For 12 crystals that contain nitrogen I computed the density, mean nearest-neighbour distance and formation energy with r2SCAN+SOC in the unnamed plane-wave code, and the results are collected in the table below.

| crystal | density (g/cm³) | mean nearest-neighbour distance (Å) | formation energy (eV/atom) |
|---|---|---|---|
| ThNCl (P4/nmm) | 8.0 | 2.6321 | -2.439 |
| Th2BrN2Cl (P4mm) | 8.2 | 2.6599 | -2.359 |
| ZrTi3N4 (I4/mmm) | 5.9 | 2.1425 | -1.888 |
| Zr3Ta5N8 (Amm2) | 12.1 | 2.2163 | -1.443 |
| HfTaVN3 (P-6) | 11.4 | 2.0984 | -1.268 |
| Ti3N (P6_322) | 4.7 | 2.0673 | -1.092 |
| Sc3Ga5N8 (P3m1) | 4.9 | 1.9746 | -1.050 |
| TaMoN2 (P-6) | 11.4 | 2.0632 | -0.866 |
| WSiN2 (P3m1) | 9.6 | 1.8155 | -0.672 |
| WMoN (Imma) | 13.4 | 2.1164 | -0.216 |
| Mo3N (P6_322) | 9.5 | 2.0784 | -0.206 |
| CsN3 (I4/mcm) | 2.0 | 1.7018 | 1.033 |

Th2BrN2Cl has the largest mean nearest-neighbour distance in the table at 2.6599 Å, while CsN3 has the smallest at 1.7018 Å. As a rough rule in this table, the formation energy is lower for crystals whose mean nearest-neighbour distance is larger, although not every pair follows it. One pair that goes against the trend is WMoN and Ti3N. The mean nearest-neighbour distance is 2.1164 Å for WMoN and 2.0673 Å for Ti3N, while the formation energy is -0.216 eV/atom and -1.092 eV/atom, so the formation energy of WMoN is higher despite its larger mean nearest-neighbour distance.